Calculations with VASP at the PBEsol level supply the mean nearest-neighbour distance, density and density of states near the Fermi level of the 10 crystals of space group Pmm2 assembled in the table.

| crystal | mean nearest-neighbour distance (Å) | density (g/cm³) | DOS within 0.2 eV of the Fermi level (states/eV per atom) |
|---|---|---|---|
| Ge5C3 | 2.049 | 5.9 | 0.1 |
| Nb4AsP3 | 2.528 | 7.0 | 0.1 |
| Cu5AuSn2 | 2.629 | 10.6 | 0.3 |
| In2Cu3Ag3 | 2.658 | 9.3 | 0.3 |
| Al4NiRh2Ir | 2.537 | 9.1 | 0.4 |
| TaRuP2 | 2.440 | 10.0 | 0.5 |
| TaNb3C2N2 | 2.227 | 9.7 | 0.5 |
| Ti3NbSi2C2 | 2.267 | 4.9 | 0.7 |
| Li2ScTa | 2.746 | 5.4 | 0.8 |
| MnFe6Co | 2.377 | 9.5 | 1.2 |

The highest density in the set belongs to Cu5AuSn2 (10.6 g/cm³), and the lowest to Ti3NbSi2C2 (4.9 g/cm³). Within this table, the mean nearest-neighbour distance and the density show no clear relation to each other. For the 3 crystals that contain carbon, the mean density comes to 6.8 g/cm³, and for the remaining crystals to 8.7 g/cm³.